This table holds calculated values of density and volume per atom for 13 crystals of space group R3m. The calculations used PBE and were run in CP2K. Unlike the other columns, the mean atomic mass comes from the formula and not from the calculations.

```
crystal      mean atomic mass (u)  density (g/cm³)  volume per atom (Å³)
AlIn3As4                       84            4.939                  28.2
HfTi2Ta2N5                     71           11.237                  10.4
AlInTeC                        70            5.527                  21.1
Ta2Si3Ge3C2                    69            7.085                  16.1
GaInAsN                        68            5.682                  20.0
HfTi2Nb2N5                     53            8.336                  10.6
AlSbP2                         53            3.257                  26.9
NaLiICl                        48            3.076                  25.9
BaTiO3                         47            5.737                  13.5
SiGe2C                         46            4.722                  16.3
HfTi2V2N5                      45            7.639                   9.7
Al3Ga4P7                       41            3.265                  20.9
SrTiO3                         37            4.924                  12.4
```

The table shows a tendency for the volume per atom to drop as the density rises. Compare AlIn3As4 and Al3Ga4P7: the density is 4.939 g/cm³ for AlIn3As4 and 3.265 g/cm³ for Al3Ga4P7, while the volume per atom is 28.2 Å³ and 20.9 Å³. Against the tendency, the volume per atom of AlIn3As4 is larger.

Despite the larger volume per atom, the density of AlIn3As4 exceeds that of Al3Ga4P7, because the mean atomic mass of AlIn3As4 is 84 u while that of Al3Ga4P7 is 41 u. The comparison of AlInTeC with SiGe2C gives one more exception. With 5.527 g/cm³, the density of AlInTeC is higher than the 4.722 g/cm³ of SiGe2C, but the volume per atom of AlInTeC is larger, 21.1 Å³ against 16.3 Å³. For AlInTeC, the larger volume per atom is outweighed by heavier atoms. Its mean atomic mass is 70 u, compared with 46 u for SiGe2C, which makes AlInTeC the denser of the two. Each step in HfTi2V2N5 7.639 g/cm³, HfTi2Nb2N5 8.336 g/cm³, HfTi2Ta2N5 11.237 g/cm³ takes one element one period further down its group, and each step raises the density.